The values in the table were obtained from BEEF-vdW calculations in VASP 6.6.1 and cover the volumes per atom of 10 crystals with the rock-salt structure. The mean atomic mass was taken from the chemical formula and was not calculated.

```
crystal  volume per atom (Å³)  mean atomic mass (u)
PbS                      27.8                119.63
PbSe                     30.9                143.09
NiO                       9.6                 37.35
InTe                     32.5                121.21
BaS                      34.1                 84.70
CdS                      21.3                 72.23
PbTe                     36.5                167.40
CdO                      13.9                 64.20
ScS                      17.9                 38.51
LaTe                     34.7                133.25
```

The largest volume per atom in the table was found for PbTe (36.5 Å³), the smallest volume per atom for NiO (9.6 Å³). On the whole, the volume per atom was larger where the mean atomic mass was higher, although the tendency was not strict. The tendency did not hold for PbSe and BaS. Although the mean atomic mass of PbSe was higher (143.09 u, compared with 84.70 u), its volume per atom came out smaller (30.9 Å³, compared with 34.1 Å³). The volume per atom increased step by step along PbS 27.8 Å³, PbSe 30.9 Å³, PbTe 36.5 Å³, where only one element changed, going down its group. The 3 crystals that contain tellurium had a mean volume per atom of 34.6 Å³, against 22.2 Å³ for the remaining crystals.